Hafnium vacancies: maximum shift of a host atom and outward shift of the neighbours

The table holds the maximum shift of a host atom and outward shift of the neighbours of 14 hafnium vacancies. All values are my own calculations with PET-OMat-S+D3(BJ), run in UPET.

| crystal | crystal structure | defect | max. shift of a host atom (Å) | mean outward shift of neighbours (Å) |
|---|---|---|---|---|
| CaHfO2F2 | R3m | Hf vacancy, cell of 23 atoms | 0.49 | 0.147 |
| Hf2SeS3 | P3m1 | Hf vacancy (next to 6 S), cell of 23 atoms | 1.25 | 0.254 |
| ZrHf2TiO8 | C2/m | Hf vacancy, cell of 35 atoms | 0.43 | 0.152 |
| ZrHf2Se6 | P-3m1 | Hf vacancy, cell of 35 atoms | 0.08 | -0.051 |
| HfSnSe4 | P-3m1 | Hf vacancy, cell of 23 atoms | 0.08 | -0.060 |
| HfCl4 | P2/c | Hf vacancy, cell of 29 atoms | 2.21 | -0.390 |
| HfSeS | P2/m | Hf vacancy (next to 4 S and 2 Se), −3% biaxial strain in the (100) plane, cell of 23 atoms | 0.49 | 0.066 |
| Hf5Se3S7 | P3m1 | Hf vacancy (site 2 of 5), cell of 44 atoms | 0.96 | -0.249 |
| ZrHfO4 | I4_1/a | Hf vacancy, cell of 23 atoms | 0.20 | 0.161 |
| HfO2 | P2_1/c | Hf vacancy, cell of 23 atoms | 0.53 | 0.175 |
| ZrHfSe4 | P-3m1 | Hf vacancy, +1.5% biaxial strain in the (0001) plane, cell of 23 atoms | 0.83 | -0.003 |
| ZrHf2Se5S | P3m1 | Hf vacancy (site 2 of 2), cell of 35 atoms | 0.07 | -0.053 |
| HfS2 | CdI2 type | Hf vacancy, cell of 26 atoms | 0.85 | -0.045 |
| Hf3Se5S | P3m1 | Hf vacancy (site 3 of 3), cell of 62 atoms | 0.07 | -0.024 |

The outward shift of the neighbours and the maximum shift of a host atom appear unrelated here.